The values of densities of states near the Fermi level shown here for 10 crystals of two elements come from AM05+SOC calculations carried out in Elk. Structures were not relaxed in these runs but taken from a prior relaxation with PBEsol. The mean atomic mass is not a calculated result. It follows directly from the chemical formula.

| crystal | structure | DOS within 0.2 eV of the Fermi level (states/eV per atom) | mean atomic mass (u) |
|---|---|---|---|
| AuSb2 | fluorite | 0.330 | 146.83 |
| TiPt | CsCl type | 1.370 | 121.47 |
| Ga2Au | antifluorite | 0.314 | 112.14 |
| LuS | rock salt | 0.400 | 103.52 |
| Al2Au | antifluorite | 0.298 | 83.64 |
| NiRu | P4/mmm | 1.361 | 79.88 |
| ScRu | CsCl type | 0.923 | 73.01 |
| MnNi | CsCl type | 0.751 | 56.82 |
| CoSi2 | fluorite | 0.339 | 38.37 |
| ScN | rock salt | 0.030 | 29.48 |

Set against each other, the mean atomic mass and the density of states near the Fermi level of these crystals show no clear connection. TiPt has the highest density of states near the Fermi level in the table, at 1.370 states/eV per atom, while ScN has the lowest density of states near the Fermi level, at 0.030 states/eV per atom.